Table of densities of states near the Fermi level for crystals of two elements

We calculated the densities of states near the Fermi level of 8 crystals of two elements with PBEsol, using FLEUR, and list them in the following table. All calculations used structures relaxed beforehand with r2SCAN. The listed mean atomic mass derives from composition alone, not from the calculations.

| crystal | DOS within 0.2 eV of the Fermi level (states/eV per atom) | mean atomic mass (u) |
|---|---|---|
| LaH3 (Fm-3m) | 0.09 | 35 |
| YIn3 (Cu3Au type) | 0.48 | 108 |
| TiRh (P4/mmm) | 1.25 | 75 |
| Al5W (R32) | 0.26 | 53 |
| CaAu5 (F-43m) | 0.32 | 171 |
| AuSn4 (I4_1/a) | 0.51 | 134 |
| MoAs (P6_3/mmc) | 0.51 | 85 |
| Ni4W (I4/m) | 0.93 | 84 |

The highest density of states near the Fermi level in the table belongs to TiRh (1.25 states/eV per atom), the lowest density of states near the Fermi level to LaH3 (0.09 states/eV per atom). Knowing the density of states near the Fermi level of a crystal here says little about its mean atomic mass.